Calculations with PBEsol in Quantum ESPRESSO 7.5 gave the work function, density of states near the Fermi level and surface energy of 8 films with (010) faces that contain silicon, which are collected in this table.

| crystal | crystal structure | film | work function (eV) | DOS within 0.2 eV of the Fermi level (states/eV per atom) | surface energy (J/m²) |
|---|---|---|---|---|---|
| HfTaSi(010) | Ima2 | 12.6 Å | 3.522 | 0.799 | 3.204 |
| CoPtSi2(010) | Pmc2_1 | 11.8 Å | 4.802 | 0.306 | 2.370 |
| Ti2VSi3(010) | Amm2 | 5.6 Å | 4.584 | 0.780 | 2.286 |
| TiMoSi2(010) | P-6m2 | 7.3 Å | 3.826 | 0.800 | 2.267 |
| NiSi(010) | Pmmn | 6.5 Å | 4.871 | 0.363 | 1.925 |
| Ni2SiGe(010) | P2_1/m | 8.5 Å | 4.796 | 0.418 | 1.918 |
| HfTiSiGe(010) | Pm | 16.5 Å | 3.860 | 0.456 | 1.856 |
| NiPtSiGe(010) | P2_1/m | 3.5 Å | 4.521 | 0.497 | 1.384 |

In this set of crystals, the density of states near the Fermi level gave no clear indication of the surface energy. Splitting the table into the 3 crystals that contain germanium and the rest gave mean surface energies of 1.719 J/m² and 2.410 J/m².